## Results for crystals that contain lithium: minimum direct gaps

The following table gives 10 crystals that contain lithium together with their minimum direct gaps, as obtained from LAK calculations run in VASP. The structures themselves come from an earlier relaxation with PBEsol, not from the method used for the properties. Unlike the other columns, the mean atomic mass needs no calculation of this kind, since it is fixed by the formula.

| crystal | structure | mean atomic mass (u) | minimum direct gap (eV) |
|---|---|---|---|
| LiI | rock salt | 67 | 5.840 |
| LiTaO3 | R3c | 47 | 4.502 |
| LiCO2 | P2_1/c | 13 | 3.970 |
| LiLa3Au2O6 | C2/m | 76 | 3.284 |
| LiAsO3 | R-3c | 26 | 3.190 |
| Li4CrMoO8 | Amm2 | 22 | 3.167 |
| BaLi4N2 | I4_1/amd | 28 | 1.528 |
| LiBiTe2 | R3m | 118 | 1.437 |
| K2LiAs | P6_3/mmc | 40 | 1.123 |
| LiCS2 | P2_1/c | 21 | 0.533 |

The minimum direct gap is largest for LiI (5.840 eV) and smallest for LiCS2 (0.533 eV). The mean atomic mass and the minimum direct gap seem to vary independently in this set of crystals, with no clear pattern linking them. Averaged over the 5 crystals that contain oxygen, the minimum direct gap is 3.623 eV. For the remaining crystals the average is 2.092 eV.